## Overview of band gaps in crystals of space group P-6m2

The table lists the band gaps of 7 crystals of space group P-6m2, calculated with PBE0@PBE in GPAW 26.7.0. Before these calculations, all structures had been relaxed with rVV10. The mean atomic mass is not a calculated result but follows from the formula.

| crystal | mean atomic mass (u) | band gap (eV) |
|---|---|---|
| W3MoS8 | 75.33 | 2.1 |
| W2Te3Se | 138.24 | 1.4 |
| AlN | 20.49 | 3.6 |
| BN | 12.41 | 6.4 |
| W3MoSe8 | 106.60 | 2.0 |
| W3MoTe8 | 139.02 | 1.8 |
| WMoTe4 | 131.70 | 1.8 |

Where the mean atomic mass is higher, the band gap is usually smaller. W3MoTe8 has a higher mean atomic mass than W2Te3Se (139.02 u against 138.24 u), yet its band gap is larger: 1.8 eV against 1.4 eV. The 4 crystals that contain molybdenum have a mean band gap of 1.9 eV, the others a mean of 3.8 eV. In the series W3MoS8 2.1 eV, W3MoSe8 2.0 eV, W3MoTe8 1.8 eV, one element moves down its group, and the band gap falls at each step. The band gap ranges from 1.4 eV for W2Te3Se to 6.4 eV for BN.